**Minimum optical phonon frequency, bulk modulus, volume per atom and Debye temperature of crystals that contain carbon**

This table covers 12 crystals that contain carbon. Their minimum optical phonon frequency, bulk modulus, volume per atom and Debye temperature were calculated in MACE 0.3.16 at the MACE-MPA-0 level.

```
crystal            min. optical phonon at Γ (cm⁻¹)  bulk modulus (GPa)  volume per atom (Å³)  elastic Debye temperature (K)
Ta6WC7 (C2/m)                                   42                 387                11.082                          552.2
Ta2VMoC2 (P3m1)                                 69                 283                12.826                          455.1
Zr2Hf4C3N3 (Cm)                                 92                 269                12.221                          575.1
ZrHf4C4O (R3m)                                  69                 256                12.528                          528.4
Nb3CO2 (P-3m1)                                  68                 239                11.269                          406.2
TiNb3SiC3 (P3m1)                                56                 224                12.403                          612.8
HfMoC (P3m1)                                   112                 213                13.665                          305.5
ThB2C (R-3m)                                    81                 194                12.532                          458.6
LaNbC2 (P4/mmm)                               -278                 174                14.895                          481.1
HfWSnC (R3m)                                    72                 152                15.976                          294.2
V3Ge2Sn2C3 (P3m1)                               31                  93                16.463                          252.7
Si3CO8 (C2)                                     54                  33                12.335                          612.6
```

Across the table, Debye temperature and volume per atom mostly move in opposite directions, a higher Debye temperature usually meaning a smaller volume per atom. Compare ZrHf4C4O and Nb3CO2: ZrHf4C4O has the higher Debye temperature, 528.4 K against 406.2 K, yet its volume per atom of 12.528 Å³ is larger than the 11.269 Å³ found for Nb3CO2. In this set, the Debye temperature is highest for TiNb3SiC3 (612.8 K) and lowest for V3Ge2Sn2C3 (252.7 K). Negative entries in the phonon table stand for imaginary frequencies, so the structure is not stable in this form.